### Results for crystals of three elements: transverse speed of sound, elastic constant C13 and longitudinal speed of sound

This table summarises the transverse speed of sound, elastic constant C13 and longitudinal speed of sound of 10 crystals of three elements. Each value comes from a PBEsol calculation run in the unnamed code.

```
crystal            transverse speed of sound (km/s)  C13 (GPa)  longitudinal speed of sound (km/s)
ScVN2 (R-3m)                                  5.970      159.3                               9.925
ZrMoN2 (P312)                                 4.517      177.0                               8.022
Zr3HfN4 (P-6m2)                               4.272      134.7                               7.354
Al2CoRu (P4/mmm)                              4.031      143.6                               7.054
MgGa3Ni4 (R-3m)                               2.592       87.6                               5.273
Zn2SeO (P-4m2)                                2.319       79.1                               4.845
LiInS2 (I-42d)                                2.164       35.3                               4.208
TaNbSi (P3m1)                                 2.009      153.4                               4.796
InTlS2 (P6_3/mmc)                             1.921       36.0                               3.584
ScBiO4 (I-4)                                  1.200        6.2                               2.124
```

There is a broad tendency for a higher longitudinal speed of sound to go with a higher transverse speed of sound. TaNbSi and LiInS2 go against this tendency. TaNbSi has the higher longitudinal speed of sound (4.796 km/s against 4.208 km/s), yet its transverse speed of sound is lower (2.009 km/s against 2.164 km/s). Of the crystals listed, ScVN2 has the highest longitudinal speed of sound (9.925 km/s) and ScBiO4 the lowest (2.124 km/s). The 3 crystals that contain nitrogen have a mean longitudinal speed of sound of 8.434 km/s, compared with 4.555 km/s for the rest.